### Computed outward shift of the neighbours and defect formation energy of titanium vacancies

Below are outward shift of the neighbours and defect formation energy for 9 titanium vacancies. Every value comes from r2SCAN calculations done in VASP 6.6.1.

| crystal | crystal structure | defect | mean outward shift of neighbours (Å) | defect formation energy (eV) |
|---|---|---|---|---|
| Hf3TiC4 | Pmmm | Ti vacancy, cell of 31 atoms | 0.131 | 8.92 |
| Ti3Co3Si2Ge | P-62m | Ti vacancy, cell of 26 atoms | -0.094 | 3.14 |
| Ti5V3Si8 | Cmmm | Ti vacancy (site 1 of 3), cell of 31 atoms | -0.047 | 1.57 |
| Ti5NbRu6 | I4/mmm | Ti vacancy (site 2 of 3), cell of 23 atoms | 0.014 | 3.53 |
| TiSi2 | Cmcm | Ti vacancy, cell of 29 atoms | -0.091 | 1.39 |
| TiC | zinc blende | Ti vacancy, cell of 53 atoms | 0.258 | 8.53 |
| Ti2AlN | P6_3/mmc | Ti vacancy, cell of 31 atoms | 0.077 | 3.65 |
| ZrTi2CN2 | I4mm | Ti vacancy (next to 4 C and 2 N), cell of 29 atoms | 0.092 | 5.57 |
| TiH | rock salt | Ti vacancy, cell of 53 atoms | 0.090 | 1.03 |

Crystals with a larger outward shift of the neighbours tend to have a higher defect formation energy as well, though not in every case. An exception is the Ti vacancy in TiH against the Ti vacancy in Ti3Co3Si2Ge. Its outward shift of the neighbours is larger (0.090 Å against -0.094 Å), yet its defect formation energy is lower (1.03 eV against 3.14 eV). For the defect energies, atoms are exchanged with the pure elements and the defects are neutral.